This section reports density of states near the Fermi level and outward shift of the neighbours of 9 molybdenum vacancies, computed with PBE in GPAW.

| crystal | crystal structure | defect | DOS within 0.4 eV of the Fermi level (states/eV per atom) | mean outward shift of neighbours (Å) |
|---|---|---|---|---|
| MoSiC2 | P6_3mc | Mo vacancy, cell of 31 atoms | 0.411 | 0.212 |
| Rh3Mo | P6_3/mmc | Mo vacancy, cell of 23 atoms | 0.915 | 0.001 |
| MoGe2 | Pnma | Mo vacancy, cell of 23 atoms | 0.264 | −0.026 |
| NbRu6Mo | P4/mmm | Mo vacancy, +2% biaxial strain in the (001) plane, cell of 31 atoms | 1.207 | −0.030 |
| ReMo | R-3m | Mo vacancy, cell of 31 atoms | 1.000 | −0.032 |
| TaWMo | P3m1 | Mo vacancy, cell of 26 atoms | 0.648 | −0.049 |
| NbAlMoC | P-6m2 | Mo vacancy, cell of 31 atoms | 0.409 | −0.052 |
| ZrMo2 | cubic Laves | Mo vacancy, cell of 23 atoms | 0.874 | −0.105 |
| MoTe2 | – | Mo vacancy, sheet, cell of 35 atoms | 0.383 | −0.106 |

At the upper end of the outward shift of the neighbours range is the Mo vacancy in MoSiC2 with 0.212 Å. At the lower end is the Mo vacancy in MoTe2 with −0.106 Å. No clear dependence of the density of states near the Fermi level on the outward shift of the neighbours can be read from the table. A similar outward shift of the neighbours does not imply a similar density of states near the Fermi level: the Mo vacancy in ZrMo2 and the Mo vacancy in MoTe2 have outward shifts of the neighbours of −0.105 Å and −0.106 Å, but densities of states near the Fermi level of 0.874 states/eV per atom and 0.383 states/eV per atom.